# Table of defect formation energy and maximum gap near the Fermi level for point defects in crystals that contain molybdenum

The defect formation energy and maximum gap near the Fermi level given here for 17 point defects in crystals that contain molybdenum are results of r2SCAN+rVV10 calculations carried out with VASP.

```
crystal      crystal structure                                             defect  defect formation energy (eV)  max. gap near the Fermi level (eV)
W2Mo2TeSe7                  Cm                   F interstitial, cell of 25 atoms                        -0.528                                0.79
WMoSe4                    C2/m                 Mo-on-W antisite, cell of 24 atoms                        -0.428                                1.02
Mo4Te4Se3S                P3m1  Te-on-Se antisite (site 2 of 3), cell of 48 atoms                         0.616                                0.24
Mo4Se7S                   P3m1                   H interstitial, cell of 37 atoms                         1.226                                0.40
Mo2TeS3                   P3m1                       Te vacancy, cell of 23 atoms                         1.561                                0.23
MoTe2                      R3m         Te vacancy (site 1 of 2), cell of 35 atoms                         2.315                                0.60
Mo2Te3Se                  P3m1         Te vacancy (site 1 of 3), cell of 23 atoms                         2.749                                0.24
MoSeS                    P-6m2                       Se vacancy, cell of 23 atoms                         2.886                                0.40
Mo2SBr2                   Cmcm   Br-on-S antisite (6-fold site), cell of 30 atoms                         3.052                                1.22
WMo3Te8                   Imm2         Te vacancy (site 3 of 4), cell of 23 atoms                         3.059                                0.20
MoO3                    P2_1/m                       Mo vacancy, cell of 31 atoms                         3.159                                1.64
TaReMo2S8                 Pmm2          S vacancy (site 2 of 4), cell of 23 atoms                         3.372                                0.51
W2Mo2Te5Se3               P3m1         Se vacancy (site 3 of 3), cell of 35 atoms                         3.697                                0.40
WMo3Te5S3                   Cm         Mo vacancy (site 3 of 3), cell of 23 atoms                         4.769                                0.25
MoSe2                 P6_3/mmc                       Mo vacancy, cell of 23 atoms                         5.617                                0.28
WMoTeSe3                  P3m1   W-on-Se antisite (site 3 of 3), cell of 24 atoms                         6.110                                0.64
MoS2                  P6_3/mmc                 Mo-on-S antisite, cell of 24 atoms                         8.223                                0.22
```

A maximum gap near the Fermi level of 1.64 eV is calculated for the Mo vacancy in MoO3, the largest value in the table. The smallest, 0.20 eV, belongs to the Te vacancy in WMo3Te8. No clear relation between the defect formation energy and the maximum gap near the Fermi level is seen in this table. Despite almost equal values of defect formation energy, 3.052 eV for the Br-on-S antisite in Mo2SBr2 and 3.059 eV for the Te vacancy in WMo3Te8, the maximum gap near the Fermi level is 1.22 eV for the one and 0.20 eV for the other. The defects are neutral, and their energies refer to atoms exchanged with the pure elements.